**Table: lattice parameter a and density for crystals of space group I4/mmm that contain bismuth**

Here we have 14 crystals of space group I4/mmm that contain bismuth. For each one the table gives the lattice parameter a and density. These are calculated values, from PBEsol runs in GPAW.

| crystal | a (Å) | density (g/cm³) |
|---|---|---|
| AgBi2 | 3.339 | 11.26 |
| PdBi2 | 3.363 | 12.06 |
| PtBi2 | 3.391 | 13.98 |
| Bi2SO2 | 3.816 | 9.24 |
| Bi2SeO2 | 3.871 | 9.66 |
| Bi2TeO2 | 3.964 | 9.68 |
| Ce2BiO2 | 3.977 | 8.56 |
| Ca4Bi2O | 4.704 | 5.45 |
| NaYBi | 4.776 | 5.62 |
| Ca2Bi | 4.786 | 4.98 |
| SrSnBi2 | 4.832 | 8.58 |
| Sr4Bi2O | 4.983 | 6.04 |
| Sr2Bi | 5.040 | 5.61 |
| Ba2Bi | 5.223 | 6.18 |

Now compare density and lattice parameter a. Crystals with a higher density mostly have a smaller lattice parameter a. This is a tendency, not a strict rule. Here is a case that breaks the rule. Ba2Bi has a density of 6.18 g/cm³, Ca4Bi2O one of 5.45 g/cm³. So the density is higher for Ba2Bi. Its lattice parameter a is 5.223 Å, though, and that is larger than 4.704 Å for Ca4Bi2O. We see the same kind of exception for PtBi2 and AgBi2. The density is higher for PtBi2 (13.98 g/cm³) than for AgBi2 (11.26 g/cm³). The lattice parameter a does not follow. It is larger for PtBi2 (3.391 Å) than for AgBi2 (3.339 Å). The values Bi2SO2 9.24 g/cm³, Bi2SeO2 9.66 g/cm³, Bi2TeO2 9.68 g/cm³ form a clean series. Only one element changes, from group member to group member. The density goes up at every step.